The table brings together 6 crystals of space group Pm and their volume per atom, band gap and formation energy, every figure the result of a calculation with WC, run in SIESTA 5.4.2.

\begin{tabular}{lrrr}
\hline
crystal & volume per atom (Å³) & band gap (eV) & formation energy (eV/atom) \\
\hline
Pd4SiGe3 & 15.8 & 0.0 & -0.501 \\
ScVSiGe & 15.8 & 0.0 & -0.571 \\
Ni2Pt2Si3Ge & 13.9 & 0.0 & -0.542 \\
Ti3Si3N8 & 12.0 & 1.7 & -1.455 \\
Zr3Si3N8 & 13.6 & 1.8 & -1.405 \\
Hf3Si3N8 & 13.4 & 2.2 & -1.473 \\
\hline
\end{tabular}

Where only one element changes, going down a group of the periodic table, the band gap climbs each time (Ti3Si3N8 1.7 eV, Zr3Si3N8 1.8 eV, Hf3Si3N8 2.2 eV). On the whole, crystals with a larger band gap have a lower formation energy, though the rule is not strict. One pair that breaks the pattern is Zr3Si3N8 and Ti3Si3N8. Although Zr3Si3N8 has a larger band gap (1.8 eV, compared with 1.7 eV for Ti3Si3N8), its formation energy is higher (-1.405 eV/atom, compared with -1.455 eV/atom). Averaged over the 3 crystals that contain germanium, the band gap is 0.0 eV. For the others, it is 1.9 eV.